Density and density of states near the Fermi level of crystals that contain tungsten

This table gives calculated values of the density and density of states near the Fermi level for 15 crystals that contain tungsten, obtained with revPBE in SIESTA. The mean atomic mass follows from the formula of each crystal and therefore does not depend on the calculations.

```
crystal    structure  density (g/cm³)  mean atomic mass (u)  DOS within 0.2 eV of the Fermi level (states/eV per atom)
FeNiW4B4        C2/m            14.09                 89.31                                                      0.406
CrWO6         P4/mmm             5.22                 41.48                                                      0.436
HfWMo2N4        P2/m            11.84                 76.28                                                      0.458
NbWO4           Cmmm             8.01                 56.79                                                      0.519
WMo             Cmmm            14.38                139.90                                                      0.532
W4MoN5            Cm            14.33                 90.13                                                      0.543
WMo2            Fmmm            12.90                125.25                                                      0.582
W4MoN5         P-6m2            14.34                 90.13                                                      0.586
NbW        CsCl type            13.31                138.37                                                      0.651
VWC2           P-3m1            10.56                 64.70                                                      0.664
ReW3           Pm-3n            18.90                184.43                                                      0.884
ReW        CsCl type            19.46                185.03                                                      0.894
RuW3           Pm-3n            17.02                163.15                                                      1.084
Ti2W3         I4/mmm            12.90                129.45                                                      1.237
NbW3      Cu3Au type            15.51                161.11                                                      1.491
```

There is a general tendency for the density of states near the Fermi level to be higher where the mean atomic mass is higher. WMo and VWC2 run against this tendency. Although the mean atomic mass of WMo is higher, 139.90 u as against 64.70 u, its density of states near the Fermi level (0.532 states/eV per atom) is lower than that of VWC2 (0.664 states/eV per atom). In the same way, the density of states near the Fermi level of FeNiW4B4 (0.406 states/eV per atom) is lower than that of NbWO4 (0.519 states/eV per atom), even though FeNiW4B4 has the higher mean atomic mass of the two (89.31 u and 56.79 u respectively). Of the crystals in the table, 5 contain molybdenum. Their mean density of states near the Fermi level is 0.540 states/eV per atom, against 0.827 states/eV per atom for the remaining crystals. The density of states near the Fermi level ranges from 0.406 states/eV per atom for FeNiW4B4 to 1.491 states/eV per atom for NbW3.